Here we give the surface energy and work function of 9 films with (010) faces. The values come from r2SCAN calculations in VASP 6.6.1.

```
crystal          crystal structure    film  surface energy (J/m²)  work function (eV)
TiRuO4(010)                   Cmmm  13.2 Å                  0.702               6.002
MgZn2CdO4(010)                Amm2   7.9 Å                  2.628               5.577
NiSi(010)                     Pmmn  13.1 Å                  1.780               4.924
HfPtSi(010)                   Pnma   7.8 Å                  2.449               4.613
NbW(010)                      Cmmm   4.5 Å                  2.816               4.611
Ni3Ag2Sn2(010)                  Cm  10.0 Å                  1.131               4.497
TiAl2CoNi2(010)               Amm2   4.0 Å                  1.832               4.384
HfTi3N2(010)                  Amm2  13.9 Å                  2.352               3.615
BaN2(010)                     C2/c   8.7 Å                  0.677               1.633
```

We see no clear link between the work function and the surface energy in these data. Of all crystals here, TiRuO4(010) has the largest work function. Its value is 6.002 eV. The smallest work function belongs to BaN2(010), with 1.633 eV.